The following table gathers 14 crystals of space group P3m1, together with their longitudinal speed of sound, Young's modulus, transverse speed of sound and elastic constant C44 as calculated at the MACE-MPA-0 level in MACE. Keep in mind that these calculations say nothing about whether every crystal here can be made, and some are known only on paper.

| crystal | longitudinal speed of sound (km/s) | Young's modulus (GPa) | transverse speed of sound (km/s) | C44 (GPa) |
|---|---|---|---|---|
| CrWMo2N4 | 7.96 | 484.9 | 4.235 | 184.11 |
| Si5GeSnC5 | 7.56 | 191.1 | 4.191 | 71.67 |
| HfNbCN | 6.68 | 389.5 | 3.810 | 128.57 |
| VMoSiC | 6.50 | 194.4 | 3.374 | 75.14 |
| VMnAsP | 6.12 | 210.2 | 3.692 | 165.37 |
| NiRh2Ru | 6.07 | 312.7 | 3.249 | 99.51 |
| Zn2CdO3 | 5.07 | 81.0 | 2.246 | 22.62 |
| HfVC | 4.86 | 166.9 | 2.531 | 41.65 |
| TiAlRh | 4.66 | 83.8 | 2.178 | 31.36 |
| Mg3Cd3SeS5 | 4.55 | 43.8 | 2.137 | 13.75 |
| MgZn2Se3 | 4.35 | 58.1 | 2.259 | 18.24 |
| NiCuSn2 | 4.05 | 92.0 | 2.071 | 47.12 |
| CuPdSn2 | 3.65 | 63.0 | 1.652 | 37.04 |
| ZnHg3Se2S2 | 2.99 | 35.1 | 1.374 | 11.85 |

There is a general tendency in the table for the Young's modulus to increase as the elastic constant C44 increases. Contrary to this tendency, VMnAsP has a higher elastic constant C44 than HfNbCN (165.37 GPa against 128.57 GPa), while its Young's modulus is lower (210.2 GPa against 389.5 GPa). The 3 crystals that contain selenium have a mean Young's modulus of 45.7 GPa, while the others average 206.3 GPa. As for the Young's modulus, the two ends of the range are marked by CrWMo2N4 with 484.9 GPa and by ZnHg3Se2S2 with 35.1 GPa.